Table of lattice parameter a, Poisson's ratio, maximum zone-centre phonon frequency without LO shift and Young's modulus for crystals of space group Pmm2

This log entry collects the lattice parameter a, Poisson's ratio, maximum zone-centre phonon frequency without LO shift and Young's modulus of 15 crystals of space group Pmm2, calculated at the PET-MAD-S 1.6+D3(BJ) level in UPET.

```json
[
  {"crystal": "Cd3HgSe2S2", "a (Å)": 4.24, "Poisson's ratio": 0.39, "max. phonon at Γ, no LO shift (cm⁻¹)": 268.45, "Young's modulus (GPa)": 38},
  {"crystal": "Cd2Hg2SeS3", "a (Å)": 4.21, "Poisson's ratio": 0.40, "max. phonon at Γ, no LO shift (cm⁻¹)": 274.43, "Young's modulus (GPa)": 35},
  {"crystal": "In6Sb2As3P", "a (Å)": 4.36, "Poisson's ratio": 0.31, "max. phonon at Γ, no LO shift (cm⁻¹)": 296.87, "Young's modulus (GPa)": 64},
  {"crystal": "Zn3HgSe2S2", "a (Å)": 3.94, "Poisson's ratio": 0.34, "max. phonon at Γ, no LO shift (cm⁻¹)": 304.74, "Young's modulus (GPa)": 62},
  {"crystal": "W3MoTe4Se4", "a (Å)": 3.41, "Poisson's ratio": 0.24, "max. phonon at Γ, no LO shift (cm⁻¹)": 314.99, "Young's modulus (GPa)": 57},
  {"crystal": "Zn2Cd2SeS3", "a (Å)": 3.97, "Poisson's ratio": 0.35, "max. phonon at Γ, no LO shift (cm⁻¹)": 318.32, "Young's modulus (GPa)": 60},
  {"crystal": "Mg2Cd2SeS3", "a (Å)": 4.10, "Poisson's ratio": 0.36, "max. phonon at Γ, no LO shift (cm⁻¹)": 361.91, "Young's modulus (GPa)": 48},
  {"crystal": "Mg3HgSe2S2", "a (Å)": 4.14, "Poisson's ratio": 0.35, "max. phonon at Γ, no LO shift (cm⁻¹)": 370.10, "Young's modulus (GPa)": 48},
  {"crystal": "Al2Se2BrCl", "a (Å)": 3.54, "Poisson's ratio": 0.18, "max. phonon at Γ, no LO shift (cm⁻¹)": 398.11, "Young's modulus (GPa)": 62},
  {"crystal": "Al4As3P", "a (Å)": 3.96, "Poisson's ratio": 0.26, "max. phonon at Γ, no LO shift (cm⁻¹)": 420.43, "Young's modulus (GPa)": 106},
  {"crystal": "WMo3Se2S6", "a (Å)": 3.20, "Poisson's ratio": 0.21, "max. phonon at Γ, no LO shift (cm⁻¹)": 430.52, "Young's modulus (GPa)": 97},
  {"crystal": "TaReMo2S8", "a (Å)": 3.19, "Poisson's ratio": 0.21, "max. phonon at Γ, no LO shift (cm⁻¹)": 441.28, "Young's modulus (GPa)": 101},
  {"crystal": "WMo3S8", "a (Å)": 3.17, "Poisson's ratio": 0.21, "max. phonon at Γ, no LO shift (cm⁻¹)": 443.26, "Young's modulus (GPa)": 110},
  {"crystal": "Be2Cd2SeS3", "a (Å)": 3.72, "Poisson's ratio": 0.33, "max. phonon at Γ, no LO shift (cm⁻¹)": 577.47, "Young's modulus (GPa)": 76},
  {"crystal": "Be3HgSe2S2", "a (Å)": 3.63, "Poisson's ratio": 0.28, "max. phonon at Γ, no LO shift (cm⁻¹)": 609.36, "Young's modulus (GPa)": 101}
]
```

Set side by side, Poisson's ratio and lattice parameter a mostly move in the same direction, a higher Poisson's ratio going with a larger lattice parameter a. Compared with In6Sb2As3P, Mg2Cd2SeS3 has a higher Poisson's ratio, 0.36 against 0.31, and nevertheless a smaller lattice parameter a, 4.10 Å against 4.36 Å. A further pair goes against the trend as well. Compared with Al2Se2BrCl, WMo3Se2S6 has the higher Poisson's ratio, 0.21 against 0.18, but its lattice parameter a, at 3.20 Å, is smaller than the 3.54 Å of Al2Se2BrCl.